Calculations with PBE+U in VASP gave the maximum atomic spin moment and band gap of 11 crystals that contain chromium. These values are collected in the table. Before these calculations, the structures had been relaxed with PBE. The mean atomic mass is not a calculated result. It follows from the formula.

| crystal | max. spin moment of an atom (μB) | mean atomic mass (u) | band gap (eV) |
|---|---|---|---|
| VMnCrAlO6 (R3) | 4.5 | 28.09 | 0.492 |
| SrCaCr2O4 (I4/mmm) | 3.6 | 36.96 | 0.000 |
| Ba2MnCrO6 (P4/mmm) | 3.5 | 47.76 | 0.000 |
| Cr2FeAuO4 (C2/m) | 3.3 | 52.60 | 0.000 |
| VCr2AlO6 (R3) | 3.0 | 27.79 | 2.033 |
| YCrO3 (R-3c) | 2.9 | 37.78 | 3.233 |
| LiCrF4 (I4_1/amd) | 2.9 | 22.49 | 2.073 |
| NaCrO2 (C2/m) | 2.9 | 26.75 | 3.161 |
| LaCr2BO6 (R32) | 2.8 | 34.97 | 1.427 |
| La2VCrO6 (P4/mmm) | 2.8 | 47.68 | 0.000 |
| La2MgCrO6 (R-3) | 2.2 | 45.01 | 0.000 |

In most pairs of crystals, the one with the larger band gap has the lower mean atomic mass. YCrO3 is an exception. Its band gap is larger than that of VMnCrAlO6, 3.233 eV against 0.492 eV. Yet its mean atomic mass is higher, 37.78 u against 28.09 u.